Here we have 16 point defects in crystals that contain bismuth, and the table gives their defect formation energy, outward shift of the neighbours and maximum shift of a host atom as we calculate them with rev-vdW-DF2 in VASP.

```json
[
  {"crystal": "SnBi4Te7", "crystal structure": "P-3m1", "defect": "Bi-on-Te antisite (site 1 of 4), cell of 36 atoms", "defect formation energy (eV)": 1.258, "mean outward shift of neighbours (Å)": 0.0, "max. shift of a host atom (Å)": 0.042},
  {"crystal": "BiBrO", "crystal structure": "P4/nmm", "defect": "Br vacancy, cell of 23 atoms", "defect formation energy (eV)": 3.185, "mean outward shift of neighbours (Å)": 0.0, "max. shift of a host atom (Å)": 0.044},
  {"crystal": "PbBi2Te4", "crystal structure": "R3m", "defect": "Bi-on-Pb antisite, cell of 28 atoms", "defect formation energy (eV)": 0.501, "mean outward shift of neighbours (Å)": 0.0, "max. shift of a host atom (Å)": 0.085},
  {"crystal": "GeBiSbTe4", "crystal structure": "R3m", "defect": "Te-on-Sb antisite, cell of 28 atoms", "defect formation energy (eV)": 0.890, "mean outward shift of neighbours (Å)": 0.0, "max. shift of a host atom (Å)": 0.101},
  {"crystal": "SnBiSbSe4", "crystal structure": "R3m", "defect": "Sn-on-Bi antisite, cell of 28 atoms", "defect formation energy (eV)": 0.077, "mean outward shift of neighbours (Å)": 0.0, "max. shift of a host atom (Å)": 0.108},
  {"crystal": "Bi4Te3S3", "crystal structure": "R3m", "defect": "Te-on-Bi antisite (site 3 of 4), cell of 30 atoms", "defect formation energy (eV)": 1.632, "mean outward shift of neighbours (Å)": -0.1, "max. shift of a host atom (Å)": 0.159},
  {"crystal": "Ge2Bi2Te5", "crystal structure": "P-3m1", "defect": "Te vacancy (next to 6 Ge), cell of 35 atoms", "defect formation energy (eV)": 2.312, "mean outward shift of neighbours (Å)": -0.1, "max. shift of a host atom (Å)": 0.162},
  {"crystal": "GeBi4Te7", "crystal structure": "P-3m1", "defect": "Bi vacancy (site 2 of 2), cell of 35 atoms", "defect formation energy (eV)": 2.627, "mean outward shift of neighbours (Å)": -0.1, "max. shift of a host atom (Å)": 0.167},
  {"crystal": "GeBi2Te2Se2", "crystal structure": "R3m", "defect": "Te-on-Se antisite (6-fold site), cell of 28 atoms", "defect formation energy (eV)": 0.506, "mean outward shift of neighbours (Å)": 0.1, "max. shift of a host atom (Å)": 0.169},
  {"crystal": "Bi3TeSe2", "crystal structure": "P3m1", "defect": "Bi vacancy (site 6 of 6), cell of 35 atoms", "defect formation energy (eV)": 2.278, "mean outward shift of neighbours (Å)": 0.1, "max. shift of a host atom (Å)": 0.173},
  {"crystal": "GeBi2Te4", "crystal structure": "R-3m", "defect": "Bi-on-Ge antisite, cell of 28 atoms", "defect formation energy (eV)": 0.295, "mean outward shift of neighbours (Å)": 0.1, "max. shift of a host atom (Å)": 0.194},
  {"crystal": "GeBiSb3Te7", "crystal structure": "P3m1", "defect": "Ge-on-Te antisite (site 6 of 7), cell of 36 atoms", "defect formation energy (eV)": 1.569, "mean outward shift of neighbours (Å)": -0.2, "max. shift of a host atom (Å)": 0.202},
  {"crystal": "BiSbTe2S", "crystal structure": "Cm", "defect": "Sb vacancy (6-fold site), cell of 29 atoms", "defect formation energy (eV)": 2.003, "mean outward shift of neighbours (Å)": -0.1, "max. shift of a host atom (Å)": 0.210},
  {"crystal": "BiSbTe2Se", "crystal structure": "P2/m", "defect": "Sb vacancy, cell of 29 atoms", "defect formation energy (eV)": 2.235, "mean outward shift of neighbours (Å)": 0.1, "max. shift of a host atom (Å)": 0.212},
  {"crystal": "SnBiSbTe4", "crystal structure": "R3m", "defect": "Te vacancy (next to 3 Bi and 3 Sn), cell of 27 atoms", "defect formation energy (eV)": 1.934, "mean outward shift of neighbours (Å)": -0.1, "max. shift of a host atom (Å)": 0.216},
  {"crystal": "BiI", "crystal structure": "C2/m", "defect": "I vacancy (site 1 of 2), cell of 23 atoms", "defect formation energy (eV)": 1.260, "mean outward shift of neighbours (Å)": -0.4, "max. shift of a host atom (Å)": 0.484}
]
```

Of all these crystals, the Sn-on-Bi antisite in SnBiSbSe4 shows the lowest defect formation energy at 0.077 eV, while the Br vacancy in BiBrO reaches 3.185 eV, the highest defect formation energy here. Knowing the outward shift of the neighbours of a crystal here tells us little about its defect formation energy.